Below are calculated values of the formation energy, density and volume per atom for 6 crystals of space group Pmma that contain oxygen. The method is PBE+D3(BJ), and the program is VASP 6.6.1. The mean atomic mass depends only on the formula, not on the calculations.

```
crystal,formation energy (eV/atom),density (g/cm³),mean atomic mass (u),volume per atom (Å³)
TlHg3O2,-0.0464,10.1,140,23.06
AuHg3O2,-0.0737,12.2,138,18.83
KHg3O2,-0.1445,7.0,112,26.65
HgPbO2,-0.6207,11.2,110,16.24
NaHg3O2,-0.3119,9.2,109,19.66
CdPbO2,-0.9749,9.3,88,15.63
```

- At the top of the range in volume per atom stands KHg3O2, with 26.65 Å³. At the bottom stands CdPbO2, with 15.63 Å³.
- Crystals with a larger volume per atom mostly have a higher formation energy as well. There are exceptions.
- KHg3O2 does not fit the pattern when set beside TlHg3O2. Its volume per atom is larger (26.65 Å³ against 23.06 Å³). Its formation energy is lower (-0.1445 eV/atom against -0.0464 eV/atom).